Crystals of 5 elements: formation energy, density, density of states near the Fermi level and band gap

The following table gives the formation energy, density, density of states near the Fermi level and band gap for 6 crystals of 5 elements. Every entry is the result of a PBEsol calculation performed with GPAW.

| crystal | formation energy (eV/atom) | density (g/cm³) | DOS within 0.2 eV of the Fermi level (states/eV per atom) | band gap (eV) |
|---|---|---|---|---|
| KLaZrBiO6 (F-43m) | -2.324 | 6.396 | 0.219 | 0.000 |
| Rb2CdSnIBr5 (Pmmm) | -1.271 | 4.229 | 0.036 | 0.000 |
| AlGa2InSbAs3 (Pmm2) | -0.243 | 5.113 | 0.014 | 0.000 |
| ZnSn5BiAsP2 (Amm2) | 0.139 | 6.481 | 0.440 | 0.000 |
| BaCaZrNbO6 (F-43m) | -3.073 | 5.589 | 0.205 | 0.000 |
| Ti2CoNiPd2Si2 (Pm) | -0.471 | 7.541 | 0.671 | 0.000 |

On the whole, crystals with a higher density also have a higher density of states near the Fermi level, although the rule is not without exceptions. Consider AlGa2InSbAs3 and Rb2CdSnIBr5. The density is 5.113 g/cm³ for AlGa2InSbAs3 and 4.229 g/cm³ for Rb2CdSnIBr5, so AlGa2InSbAs3 has the higher density. Its density of states near the Fermi level, however, is lower: 0.014 states/eV per atom, as against 0.036 states/eV per atom. The highest density in the table belongs to Ti2CoNiPd2Si2 and the lowest to Rb2CdSnIBr5.